## The net spin moment per atom, mean nearest-neighbour distance, density of states near the Fermi level and surface energy of films that contain iron compared

In the table that follows, each of 15 films that contain iron is listed with its net spin moment per atom, mean nearest-neighbour distance, density of states near the Fermi level and surface energy, as calculated in the unnamed plane-wave code with PBE.

```
crystal          crystal structure    film  net moment per atom (μB)  mean nearest-neighbour distance (Å)  DOS within 0.2 eV of the Fermi level (states/eV per atom)  surface energy (J/m²)
Fe3Ge(111)              Cu3Au type  10.5 Å                      1.67                                2.526                                                      0.605                    1.5
FePt(10-10)                   R-3m   4.7 Å                      1.73                                2.519                                                      0.949                    1.8
Fe3CoNiPt(010)                Amm2   5.6 Å                      1.94                                2.502                                                      1.111                    2.3
FeCu4(10-11)                  R-3m   8.8 Å                      0.53                                2.491                                                      0.538                    1.7
FeNi2(001)                  I4/mmm  21.2 Å                      1.30                                2.489                                                      0.867                    2.1
NbFe6Ge6(10-11)             P6/mmm   7.7 Å                      0.97                                2.472                                                      0.955                    1.4
FeNi4Pt2(11-20)               R-3m   6.6 Å                      0.96                                2.461                                                      1.454                    1.9
Fe4Ni(110)                    I4/m   4.5 Å                      2.47                                2.408                                                      1.276                    2.6
Fe5Co(010)                    Cmmm   4.0 Å                      2.54                                2.406                                                      1.053                    2.4
FeCo(100)                     Cmmm   7.1 Å                      2.28                                2.399                                                      1.016                    2.5
FeGe(001)                    P2_13   7.0 Å                      0.90                                2.388                                                      0.784                    1.3
TiFeB2(100)                 Pmn2_1   4.5 Å                      0.30                                1.964                                                      0.663                    3.0
VFeB2(010)                    Amm2   6.0 Å                      0.47                                1.932                                                      0.734                    3.6
FeB(010)                      Pnma   4.4 Å                      0.79                                1.930                                                      0.889                    3.1
Fe2TeO6(001)              P4_2/mnm   4.5 Å                      0.88                                1.884                                                      0.324                    1.1
```

Broadly speaking, the crystals with a larger net spin moment per atom are also those with a higher density of states near the Fermi level, though the link is a tendency rather than a rule. One exception is Fe3Ge(111) compared with FeB(010). Its net spin moment per atom of 1.67 μB exceeds the 0.79 μB of FeB(010), while its density of states near the Fermi level of 0.605 states/eV per atom is lower than the 0.889 states/eV per atom of FeB(010). Although the net spin moment per atom of NbFe6Ge6(10-11) (0.97 μB) is close to that of FeNi4Pt2(11-20) (0.96 μB), the two crystals differ clearly in density of states near the Fermi level, with 0.955 states/eV per atom and 1.454 states/eV per atom.